**Table of ionisation energy and minimum direct gap for films with (100) faces that contain fluorine**

This table holds calculated ionisation energy and minimum direct gap for 15 films with (100) faces that contain fluorine. The calculations used PBE and were run in GPAW.

| crystal | crystal structure | film | ionisation energy (eV) | minimum direct gap (eV) |
|---|---|---|---|---|
| BaCdSbF(100) | P4/nmm | 7.0 Å | 3.24 | 0.5 |
| SrZnPF(100) | P4/nmm | 6.1 Å | 3.82 | 0.9 |
| SrAgSeF(100) | P4/nmm | 4.2 Å | 4.43 | 1.0 |
| Mg2Zn2ClF7(100) | – | 13 Å, Cl at the surface | 6.91 | 1.5 |
| HfNF(100) | Pmn2_1 | 8.3 Å | 4.32 | 1.9 |
| Al4N3F3(100) | C2 | 8.2 Å | 4.92 | 2.4 |
| Cd2SnF6(100) | I4/mmm | 4.0 Å | 5.98 | 2.7 |
| Mg2ClF3(100) | – | 9 Å, Cl at the surface | 7.25 | 3.4 |
| Mg2Zn2HF7(100) | – | 13 Å, H at the surface | 6.20 | 3.4 |
| MgZnF4(100) | – | 13 Å, F at the surface | 8.98 | 4.5 |
| BaClF(100) | P4/nmm | 8.9 Å | 6.38 | 5.1 |
| SrClF(100) | P4/nmm | 10.4 Å | 6.59 | 5.1 |
| KAlF4(100) | I-4m2 | 18.3 Å | 8.88 | 6.1 |
| BaSrF4(100) | Pmn2_1 | 4.0 Å | 7.81 | 6.4 |
| MgF2(100) | rutile | 4.7 Å | 9.42 | 6.5 |

Of the crystals in the table, MgF2(100) has the highest ionisation energy, at 9.42 eV, and BaCdSbF(100) has the lowest ionisation energy, at 3.24 eV. Crystals with a larger minimum direct gap mostly have a higher ionisation energy as well. Against this trend, Cd2SnF6(100) has an ionisation energy of 5.98 eV, which is lower than the 6.91 eV of Mg2Zn2ClF7(100), although its minimum direct gap of 2.7 eV is larger than the 1.5 eV of Mg2Zn2ClF7(100). I split the table into the 5 crystals that contain magnesium and the others. The mean ionisation energy is 7.75 eV in the first group and 5.64 eV in the second.